## Crystals with the wurtzite structure and their calculated elastic constant C11, Young's modulus and lattice parameter c

The table lists the elastic constant C11, Young's modulus and lattice parameter c of 11 crystals with the wurtzite structure, as calculated with PET-OMAD-S+D3(BJ) in UPET.

```
crystal  C11 (GPa)  Young's modulus (GPa)  c (Å)
CdTe         61.52                     34   7.45
InSb         67.42                     47   7.49
CdSe         73.34                     36   6.96
CdS          85.61                     42   6.66
InAs         92.29                     63   6.99
AlSb         94.76                     71   7.07
InP         110.98                     79   6.75
AlAs        119.13                     87   6.53
AlP         145.91                    105   6.29
ZnO         199.18                    101   5.19
AlN         383.05                    298   4.95
```

The lattice parameter c ranges from 4.95 Å for AlN to 7.49 Å for InSb. As a general tendency, the elastic constant C11 is lower where the lattice parameter c is larger. One exception concerns AlSb and CdSe. The lattice parameter c is larger for AlSb (7.07 Å) than for CdSe (6.96 Å), while the elastic constant C11 of AlSb, at 94.76 GPa, is higher than that of CdSe, at 73.34 GPa. For CdS 6.66 Å, CdSe 6.96 Å, CdTe 7.45 Å, where one element is replaced by the next one down its group, the lattice parameter c increases at each step.